## Table of effective hole mass and band gap for crystals that contain tin

The table lists the effective hole mass and band gap of 11 crystals that contain tin, calculated with mBJ in VASP 6.6.1. Structures: relaxed with LDA prior to these calculations. Unlike the other columns, the mean atomic mass requires no calculation beyond the formula.

```
crystal	structure	mean atomic mass (u)	hole mass (mₑ)	band gap (eV)
WMo2Sn6	C222	120.89	0.7	0.30
SiSnC3	R3m	36.57	0.4	0.52
SnPbTeS	R3m	121.39	0.5	0.84
HfGe3Sn4N8	Pm	61.45	0.6	1.25
Hf3GeSn4N8	Pm	74.69	0.6	1.66
TaAlSn2O6	P4/mmm	54.13	0.4	1.72
SnSiO3	Amm2	38.96	1.2	2.09
TiSnPb2O6	P4mm	67.70	0.8	2.36
GeSnO3	Amm2	47.87	1.4	2.64
ZrSnPb2O6	P4mm	72.03	0.8	3.47
ZrSnPb2O6	R3m	72.03	0.9	4.04
```

A larger effective hole mass mostly goes with a larger band gap in these crystals. The trend does not hold for WMo2Sn6 relative to TaAlSn2O6: effective hole mass 0.7 mₑ against 0.4 mₑ, band gap 0.30 eV against 1.72 eV. The crystal with the larger effective hole mass thus has the smaller band gap. The band gap ranges from 0.30 eV for WMo2Sn6 to 4.04 eV for ZrSnPb2O6 (R3m).